# Calculated density of states near the Fermi level, density and lattice parameter a of crystals with the cubic Laves structure

The table below lists the density of states near the Fermi level, density and lattice parameter a I have calculated so far for 15 crystals with the cubic Laves structure, using r2SCAN in GPAW. I list the mean atomic mass for reference. It comes from the chemical formula, not from the calculations.

| crystal | DOS within 0.2 eV of the Fermi level (states/eV per atom) | density (g/cm³) | a (Å) | mean atomic mass (u) |
|---|---|---|---|---|
| ScNi2 | 0.688 | 6.7 | 6.854 | 54.1 |
| HfNi2 | 0.562 | 12.1 | 6.871 | 98.6 |
| ZrCr2 | 0.603 | 7.2 | 7.109 | 65.1 |
| TaV2 | 1.609 | 10.4 | 7.123 | 94.3 |
| MgZn2 | 0.206 | 5.3 | 7.279 | 51.7 |
| ZrV2 | 2.112 | 6.4 | 7.360 | 64.4 |
| CaRh2 | 1.027 | 7.6 | 7.532 | 82.0 |
| HfMo2 | 0.492 | 11.4 | 7.554 | 123.5 |
| ZrMo2 | 0.518 | 8.6 | 7.598 | 94.4 |
| SrRh2 | 1.035 | 8.5 | 7.721 | 97.8 |
| ZrNb2 | 1.867 | 7.6 | 7.848 | 92.3 |
| BaRh2 | 1.140 | 9.2 | 7.917 | 114.4 |
| NaAg2 | 0.278 | 6.4 | 7.925 | 79.6 |
| ScCd2 | 0.962 | 6.9 | 8.039 | 89.9 |
| NaHg2 | 0.373 | 9.0 | 8.546 | 141.4 |

As far as I can see, the density tends to follow the mean atomic mass: where the mean atomic mass is higher, the density is usually higher too. The trend fails for NaHg2 and HfNi2. NaHg2 leads in mean atomic mass, 141.4 u to 98.6 u, and yet its density of 9.0 g/cm³ is lower than the 12.1 g/cm³ of HfNi2. I find NaHg2 to be the less dense crystal despite its heavier atoms. Each atom takes up more room (26.0 Å³ for NaHg2, 13.5 Å³ for HfNi2), and because density is the mean atomic mass divided by the volume per atom, the extra room outweighs the extra mass. Down the group, the density goes up at every step: CaRh2 7.6 g/cm³, SrRh2 8.5 g/cm³, BaRh2 9.2 g/cm³. Among these results, MgZn2 has the lowest density (5.3 g/cm³) and HfNi2 the highest density (12.1 g/cm³).